## Summary of Poisson's ratio and mean nearest-neighbour distance for crystals of space group Cm that contain oxygen

Calculations with PBEsol, carried out in VASP 6.6.1, provide the Poisson's ratio and mean nearest-neighbour distance of the 11 crystals of space group Cm that contain oxygen listed below.

| crystal | Poisson's ratio | mean nearest-neighbour distance (Å) |
|---|---|---|
| MgZnCdO3 | 0.3829 | 2.0061 |
| Zn3CdO4 | 0.3918 | 1.9957 |
| Mg2Zn3CdO6 | 0.3715 | 1.9838 |
| MgZnO2 | 0.3554 | 1.9697 |
| MgZn3O4 | 0.3644 | 1.9692 |
| Lu2NbAlO7 | 0.3388 | 1.8796 |
| Mg2SiSnO6 | 0.2956 | 1.8358 |
| MgGeO3 | 0.3002 | 1.8315 |
| ZrWMoO8 | 0.1338 | 1.8103 |
| Li4SiGeO6 | 0.2541 | 1.7571 |
| MgSiO3 | 0.3012 | 1.7443 |

Of the crystals in the table, Zn3CdO4 has the highest Poisson's ratio, at 0.3918, and ZrWMoO8 has the lowest, at 0.1338. In general, crystals with a larger mean nearest-neighbour distance also have a higher Poisson's ratio, although the relation is not strict.

This does not hold for Mg2SiSnO6 and MgSiO3. The mean nearest-neighbour distance is 1.8358 Å for Mg2SiSnO6 and 1.7443 Å for MgSiO3, whereas the Poisson's ratio is 0.2956 for Mg2SiSnO6 and 0.3012 for MgSiO3, so that the Poisson's ratio of Mg2SiSnO6 is lower. The 5 crystals that contain zinc have a mean Poisson's ratio of 0.3732, compared with 0.2706 for the remaining crystals.